### Outward shift of the neighbours and gap between filled and empty levels of point defects in crystals that contain lanthanum from calculation

Calculations with PBEsol in Quantum ESPRESSO supply the outward shift of the neighbours and gap between filled and empty levels of the 7 point defects in crystals that contain lanthanum gathered in the following table.

```json
[
  {"crystal": "La2O3", "crystal structure": "P-3m1", "defect": "La vacancy, +1.5% biaxial strain in the (0001) plane, cell of 29 atoms", "mean outward shift of neighbours (Å)": 0.328, "gap between filled and empty levels (eV)": 0.00},
  {"crystal": "La4Se3O4", "crystal structure": "Amm2", "defect": "La vacancy (site 1 of 3), cell of 32 atoms", "mean outward shift of neighbours (Å)": 0.309, "gap between filled and empty levels (eV)": 0.00},
  {"crystal": "La2AlFeO6", "crystal structure": "R-3", "defect": "La vacancy, cell of 39 atoms", "mean outward shift of neighbours (Å)": 0.191, "gap between filled and empty levels (eV)": 0.03},
  {"crystal": "La2CrFeO6", "crystal structure": "R-3", "defect": "La vacancy, cell of 29 atoms", "mean outward shift of neighbours (Å)": 0.187, "gap between filled and empty levels (eV)": 0.00},
  {"crystal": "LaNbO4", "crystal structure": "C2/c", "defect": "O vacancy (4-fold site), cell of 23 atoms", "mean outward shift of neighbours (Å)": 0.037, "gap between filled and empty levels (eV)": 0.82},
  {"crystal": "LaYO3", "crystal structure": "P3m1", "defect": "O vacancy (site 3 of 9), cell of 44 atoms", "mean outward shift of neighbours (Å)": 0.021, "gap between filled and empty levels (eV)": 0.36},
  {"crystal": "La2SO2", "crystal structure": "C2/m", "defect": "S vacancy, +1.2% biaxial strain in the (10-10) plane, cell of 29 atoms", "mean outward shift of neighbours (Å)": 0.011, "gap between filled and empty levels (eV)": 0.29}
]
```

A larger gap between filled and empty levels is, for the most part, accompanied by a smaller outward shift of the neighbours. For the O vacancy in LaNbO4, the gap between filled and empty levels of 0.82 eV exceeds the 0.29 eV of the S vacancy in La2SO2, yet its outward shift of the neighbours is larger, 0.037 Å against 0.011 Å, contrary to the trend.